Table of minimum direct gap and ionisation energy for films with (001) faces

For 13 films with (001) faces, we calculated the minimum direct gap and ionisation energy with r2SCAN in VASP 6.6.1, and the results are gathered in the table below. We take the crystal structures as relaxed earlier with PBEsol.

| crystal | crystal structure | film | minimum direct gap (eV) | ionisation energy (eV) |
|---|---|---|---|---|
| KCl(001) | rock salt | 6.2 Å | 5.794 | 6.553 |
| CsBr(001) | rock salt | 10.8 Å | 4.988 | 5.925 |
| YNbO4(001) | P2/c | 10.5 Å | 3.989 | 7.486 |
| MgS(001) | rock salt | 15.5 Å | 3.780 | 5.718 |
| AgAsO2(001) | C2 | 12.6 Å | 2.754 | 5.247 |
| AgCl(001) | rock salt | 5.4 Å | 2.723 | 5.886 |
| CaSe(001) | rock salt | 14.7 Å | 2.548 | 4.982 |
| LiGaO2(001) | I4_1/amd | 4.3 Å | 1.897 | 6.005 |
| Sc2GaN3(001) | I4/mmm | 6.6 Å | 1.377 | 3.525 |
| Si3Ge2(001) | C2/m | 16.0 Å, H-capped | 1.238 | 4.863 |
| PbS(001) | rock salt | 8.9 Å | 1.176 | 4.500 |
| PbTe(001) | rock salt | 16.1 Å | 1.077 | 4.643 |
| ScN(001) | rock salt | 18.0 Å | 0.219 | 3.698 |

For the ionisation energy, the two extremes are YNbO4(001), at 7.486 eV, and Sc2GaN3(001), at 3.525 eV. Crystals with a larger minimum direct gap mostly have a higher ionisation energy as well, although this is a tendency rather than a strict rule. Compare MgS(001) with LiGaO2(001). Although the minimum direct gap of MgS(001) (3.780 eV) is larger than that of LiGaO2(001) (1.897 eV), the ionisation energy of MgS(001) (5.718 eV) is lower than that of LiGaO2(001) (6.005 eV). For the 3 crystals that contain oxygen, the mean ionisation energy comes to 6.246 eV. The remaining crystals average 5.029 eV.